Crystals that contain tellurium: calculated band gap, maximum zone-centre phonon frequency without LO shift and minimum optical phonon frequency

The table below lists the band gap, maximum zone-centre phonon frequency without LO shift and minimum optical phonon frequency of 8 crystals that contain tellurium, calculated with rVV10 in Quantum ESPRESSO. Unlike the other columns, the mean atomic mass is taken from the formula rather than calculated.

| crystal | structure | band gap (eV) | max. phonon at Γ, no LO shift (cm⁻¹) | min. optical phonon at Γ (cm⁻¹) | mean atomic mass (u) |
|---|---|---|---|---|---|
| TeC | P2_13 | 0.00 | 350.46 | -186.92 | 69.8 |
| In4TeSeS2 | P3m1 | 0.00 | 246.97 | 20.57 | 91.2 |
| WMoTe3S | P3m1 | 0.29 | 375.48 | 23.22 | 115.8 |
| Mo2Te3Se | P3m1 | 0.52 | 296.44 | 23.13 | 108.9 |
| WMoTe2Se2 | P-6m2 | 0.63 | 281.23 | 21.73 | 115.5 |
| W2Te3Se | P3m1 | 0.63 | 257.59 | 21.62 | 138.2 |
| WTe2 | R3m | 0.82 | 228.02 | 116.69 | 146.3 |
| Y2Ge2Te5 | P-3m1 | 0.88 | 182.00 | -42.39 | 106.8 |

Minimum optical phonon frequency and mean atomic mass tend to rise together here, with some exceptions. Compare Mo2Te3Se with W2Te3Se. The minimum optical phonon frequency of Mo2Te3Se is higher (23.13 cm⁻¹ against 21.62 cm⁻¹), yet its mean atomic mass (108.9 u) is lower than that of W2Te3Se (138.2 u).

Imaginary phonon frequencies are reported in this table as negative values. A structure with one or more of them is not stable in this form.